Computed values of basal-plane Drude plasma energy, density of states near the Fermi level and c-axis product of resistivity and mean free path for crystals of space group I4/mmm that contain tin

For this report I calculated the basal-plane Drude plasma energy, density of states near the Fermi level and c-axis product of resistivity and mean free path of 7 crystals of space group I4/mmm that contain tin with r2SCAN, using the unnamed code, and the results are collected in the table.

| crystal | basal-plane Drude plasma energy (eV) | DOS within 0.2 eV of the Fermi level (states/eV per atom) | c-axis product of resistivity and mean free path (×10⁻¹⁶ Ω m²) |
|---|---|---|---|
| Ag3Sn | 7.2 | 0.277 | 12.13 |
| Pd3Sn | 5.7 | 0.326 | 8.06 |
| Pt2Sn | 7.1 | 0.335 | 7.81 |
| Si3Sn | 14.7 | 0.478 | 5.13 |
| Ni3Sn | 4.4 | 0.613 | 6.08 |
| V2Sn | 3.9 | 0.636 | 12.83 |
| Zr3Sn | 4.1 | 0.887 | 17.65 |

Crystals with a higher density of states near the Fermi level mostly have a lower basal-plane Drude plasma energy, though this is a tendency and not a strict rule. For Si3Sn and Pd3Sn, the relation is reversed. The density of states near the Fermi level of Si3Sn is higher (0.478 states/eV per atom against 0.326 states/eV per atom), but its basal-plane Drude plasma energy is higher (14.7 eV against 5.7 eV). At the top of the range for density of states near the Fermi level is Zr3Sn with 0.887 states/eV per atom, and at the bottom is Ag3Sn with 0.277 states/eV per atom.